Table of formation energy and volume per atom for crystals that contain carbon

The table lists formation energy and volume per atom for 15 crystals that contain carbon, all calculated with PBEsol in GPAW 26.7.0.

```
crystal      structure  formation energy (eV/atom)  volume per atom (Å³)
Hf4Ti4CN7         Amm2                     −1.7762                10.589
Nb2Mo2CO3         P3m1                     −1.0576                10.775
Ti2TaAlC2     P6_3/mmc                     −0.8067                12.762
TiTaNbC3          Imm2                     −0.7880                10.648
TiTaNbC3          I4mm                     −0.7786                10.665
HfTaNb2C4        I-4m2                     −0.7513                11.272
TiVSiC             R3m                     −0.6226                12.040
Nb8C5             R-3m                     −0.6095                13.027
HfWSiC             R3m                     −0.3591                14.038
Si3GeC4           Pmm2                     −0.0871                10.793
Fe3SnC           Pm-3m                     −0.0448                10.958
Mg2Ge2SeC2S       Fmm2                      0.0155                17.389
Si9GePb2C12       P3m1                      0.1786                11.560
Si3Ge5Sn3C        P3m1                      0.2653                22.691
Si4GeSnPbC5         Cm                      0.4212                13.750
```

A tendency showed between volume per atom and formation energy: the two mostly rose together. Ti2TaAlC2 and Si3GeC4 did not fit the tendency. Ti2TaAlC2 had the larger volume per atom, 12.762 Å³ against 10.793 Å³, and still the lower formation energy, −0.8067 eV/atom against −0.0871 eV/atom. Crystals that contain tin, 3 in all, averaged 15.800 Å³ in volume per atom, against 12.130 Å³ for the remaining ones.